Calculated values (PET-OMAD-S, UPET 0.3.1) of the maximum zone-centre phonon frequency without LO shift, Poisson's ratio, transverse speed of sound and linear thermal expansion coefficient at 300 K are listed for 6 crystals of space group Imm2.

```
crystal   max. phonon at Γ, no LO shift (cm⁻¹)  Poisson's ratio  transverse speed of sound (km/s)  linear thermal expansion at 300 K (×10⁻⁶/K)
Ga2InAs3                                251.95           0.2796                               2.4                                         6.21
Ga2InSb3                                209.32           0.2864                               2.0                                         6.19
Ga2InP3                                 364.12           0.2827                               2.9                                         5.14
SiSn                                    411.78           0.3062                               2.3                                         4.05
In3Sb2P                                 298.66           0.3045                               2.0                                         4.71
ZnCd2S3                                 313.09           0.3488                               2.1                                         5.08
```

Crystals with a larger linear thermal expansion coefficient at 300 K mostly have a lower Poisson's ratio. An exception: the linear thermal expansion coefficient at 300 K of Ga2InSb3 is larger than that of Ga2InP3 (6.19 ×10⁻⁶/K against 5.14 ×10⁻⁶/K), but its Poisson's ratio is higher (0.2864 against 0.2827).